Crystals that contain hafnium: calculated density and volume per atom

The density and volume per atom given below for 16 crystals that contain hafnium were obtained from PBE calculations performed with the unnamed plane-wave code.

| crystal | density (g/cm³) | volume per atom (Å³) |
|---|---|---|
| HfB3 (Cu3Au type) | 8.97 | 9.76 |
| HfNiO4 (P6/mmm) | 8.47 | 9.84 |
| HfB3N (Pmc2_1) | 7.56 | 9.88 |
| HfN (CsCl type) | 14.18 | 11.27 |
| Hf5AlN6 (P4/mmm) | 12.23 | 11.35 |
| HfB2 (R-3m) | 9.43 | 11.74 |
| HfO2 (P2_1/c) | 9.85 | 11.83 |
| HfO2 (P2_1/m) | 9.79 | 11.90 |
| HfSi2N2 (Fmmm) | 7.30 | 11.95 |
| HfN (Pmm2) | 8.92 | 17.92 |
| HfWSi3 (C222) | 7.55 | 19.64 |
| HfTeSe5 (P-6m2) | 6.45 | 25.77 |
| HfMoTe6 (P312) | 7.28 | 29.66 |
| HfPb2Sb3 (C2/m) | 8.64 | 30.70 |
| SrHfSb2 (P6/mmm) | 4.98 | 42.46 |
| K2Hf (antifluorite) | 2.42 | 58.58 |

The values of density span the interval between 2.42 g/cm³, for K2Hf, and 14.18 g/cm³, for HfN (CsCl type). In most cases, a crystal whose volume per atom is larger has a density that is lower.

The trend does not hold for HfO2 (P2_1/c) and HfNiO4. The volume per atom is larger for HfO2 (P2_1/c) (11.83 Å³) than for HfNiO4 (9.84 Å³), but the density of HfO2 (P2_1/c), 9.85 g/cm³, is higher than the 8.47 g/cm³ of HfNiO4. Because density equals the mean atomic mass divided by the volume per atom, the heavier atoms of HfO2 (P2_1/c) (70.2 u, compared with 50.2 u for HfNiO4) make it the denser of the two, even though its volume per atom is larger. The mean density is 10.04 g/cm³ for the 5 crystals that contain nitrogen and 7.62 g/cm³ for those that do not.